Sheets that contain cadmium: electron affinity, minimum direct gap and ionisation energy

This section collects electron affinity, minimum direct gap and ionisation energy for 9 sheets that contain cadmium. The values are results of HSE06@PBE calculations carried out with GPAW 26.7.0. Before these calculations, all structures were relaxed with r2SCAN+D3(BJ).

| crystal | form | electron affinity (eV) | minimum direct gap (eV) | ionisation energy (eV) |
|---|---|---|---|---|
| ZnCdH4O4 | 2 layers | 1.6 | 4.0 | 5.41 |
| CdH2O2 | 4 layers | 2.1 | 3.5 | 5.56 |
| MgCd2Cl6 | single layer | 3.4 | 5.6 | 8.92 |
| CdI2 | 3 layers | 3.7 | 3.3 | 6.85 |
| Cd2I3Cl | single layer | 3.8 | 3.1 | 6.89 |
| CdCl2 | turned 180°, Cl over Cl | 3.8 | 5.2 | 8.91 |
| CdBr2 | parallel, Br over a deeper Br | 3.8 | 4.2 | 7.97 |
| CdMoTeO6 | 2 layers | 4.3 | 4.8 | 8.86 |
| CdGeBr6 | 2 layers | 5.2 | 2.5 | 7.72 |

- The ionisation energy and the minimum direct gap tend to rise together: a higher ionisation energy usually comes with a larger minimum direct gap.
- An exception is found in CdGeBr6 and ZnCdH4O4. The ionisation energy is 7.72 eV for CdGeBr6 and 5.41 eV for ZnCdH4O4, so CdGeBr6 has the higher ionisation energy, while its minimum direct gap, 2.5 eV, is smaller than that of ZnCdH4O4, 4.0 eV.
- The comparison of Cd2I3Cl with CdH2O2 also runs against the tendency. Although the ionisation energy of Cd2I3Cl is higher (6.89 eV against 5.56 eV), its minimum direct gap of 3.1 eV is smaller than the 3.5 eV found for CdH2O2.